Calculations with r2SCAN in VASP 6.6.1 supply the net spin moments per atom of the 16 crystals that contain oxygen gathered in the following table. Structural relaxation preceded these calculations and was done with PBE+U. Unlike the other columns, the mean atomic mass comes from the formula, not from the calculations.

```
crystal	structure	mean atomic mass (u)	net moment per atom (μB)
Sr3V2PbO9	P-62c	47.7	0.000
Cr4Bi2O11	C2/m	47.2	0.470
BaSr2Mn2O6	I4/mmm	47.1	0.727
La3ZrCo5O14	P1	44.6	0.174
KInCoO3	Cmcm	43.5	0.000
TaNbFe2O8	Imm2	42.8	0.000
Zn4FeO5	P1	39.7	0.414
V2CoCu3O6	C2	37.3	0.500
K2Zn2Ni4O7	P4_2/mnm	37.0	0.000
MnCoGeO4	C2/m	35.8	0.001
K2ZnFe2O4	C2/c	35.5	0.000
Ca2YMn3O7	Pmmm	34.3	0.955
KNa2Co2O4	Fdd2	29.7	0.111
Fe3SO6	R3	29.6	0.400
Na3Ca2VO6	Fddd	24.7	0.000
Li2V3O4F4	Pm	23.6	0.385
```

Although V2CoCu3O6 and K2Zn2Ni4O7 are almost alike in mean atomic mass, at 37.3 u and 37.0 u, their net spin moments per atom of 0.500 μB and 0.000 μB are clearly apart. No clear connection between the mean atomic mass and the net spin moment per atom appears in these data. For the 3 crystals that contain manganese, the net spin moment per atom averages 0.561 μB, whereas the other crystals average 0.189 μB.